We report here the band gaps of 10 crystals that contain indium, as calculated at the PBE level in PySCF. The geometries were taken from earlier relaxations performed with PBEsol. It should be borne in mind that the mean atomic mass is determined by the formula and not by the calculations.

```
crystal	mean atomic mass (u)	band gap (eV)
GaIn2SbP2 (P3m1)	81	0.0
GaIn2SbAs2 (P3m1)	95	0.0
GaIn2SbN2 (P3m1)	75	0.0
ScInN2 (P2/m)	47	1.6
In2Ag3Au (P-6m2)	125	0.0
InBSbP (P3m1)	70	0.3
Al3In2As5 (I-4m2)	69	0.9
NbInO4 (P-4m2)	45	2.0
InI (Cmcm)	121	0.9
AlIn3P4 (P-43m)	62	1.3
```

Averaged over the 4 crystals that contain antimony, the band gap is 0.1 eV. For the other crystals the mean is 1.1 eV. A larger band gap is, on the whole, accompanied by a lower mean atomic mass. InI and GaIn2SbN2 depart from this pattern: with 0.9 eV against 0.0 eV, InI has the larger band gap, yet its mean atomic mass of 121 u is higher than the 75 u found for GaIn2SbN2. Band gaps calculated with PBE are usually smaller than measured ones.